Formation energy, density and volume per atom in a set of crystals that contain palladium

The 18 crystals that contain palladium in the table below are compared by their formation energy, density and volume per atom, which were computed with UPET 0.3.1 at the PET-OMAD-S level.

| crystal | structure | formation energy (eV/atom) | density (g/cm³) | volume per atom (Å³) |
|---|---|---|---|---|
| Y2InPdSi4 | P4/mmm | -0.47 | 5.85 | 18.15 |
| LiMgPdSb | F-43m | -0.60 | 6.36 | 16.93 |
| TiPd2PtSi3Ge | Pm | -0.55 | 8.40 | 15.13 |
| ZrAlPd2 | Heusler | -0.82 | 8.46 | 16.25 |
| V2Pd | P4/nmm | -0.19 | 8.53 | 13.52 |
| Ag3PdSn4 | P2/m | -0.13 | 8.65 | 21.72 |
| PdSn | Pnma | -0.58 | 9.90 | 18.88 |
| Pd5Pt3Si4Ge4 | Cm | -0.60 | 10.31 | 15.31 |
| InPd | CsCl type | -0.53 | 10.72 | 17.13 |
| Pd4Se | P-42_1c | -0.16 | 10.91 | 15.36 |
| PdPtBiSb | P3m1 | -0.37 | 12.27 | 21.39 |
| PdWGe | P4/nmm | -0.04 | 12.78 | 15.71 |
| Pd2PtBi3 | R-3c | -0.31 | 12.88 | 22.23 |
| AuPd4 | R-3m | -0.01 | 13.77 | 15.02 |
| PdPt | C2/m | -0.04 | 17.01 | 14.72 |
| PdIr | P-6m2 | 0.07 | 17.33 | 14.31 |
| PdIr | Pmmn | 0.05 | 17.42 | 14.23 |
| PdIr5 | P-3m1 | 0.03 | 20.96 | 14.09 |

The density ranges from 5.85 g/cm³ for Y2InPdSi4, which has the lowest density, up to 20.96 g/cm³ for PdIr5, which has the highest density. Crystals with a higher formation energy tend to have a higher density as well, although this is a general tendency and not a strict rule.

Y2InPdSi4 does not follow this trend, however: its formation energy is higher than that of Pd5Pt3Si4Ge4 (-0.47 eV/atom against -0.60 eV/atom), yet its density, 5.85 g/cm³, is lower than the 10.31 g/cm³ of Pd5Pt3Si4Ge4. Taking only the 3 crystals that contain iridium, the mean density is 18.57 g/cm³, while for the remaining crystals it is 10.45 g/cm³.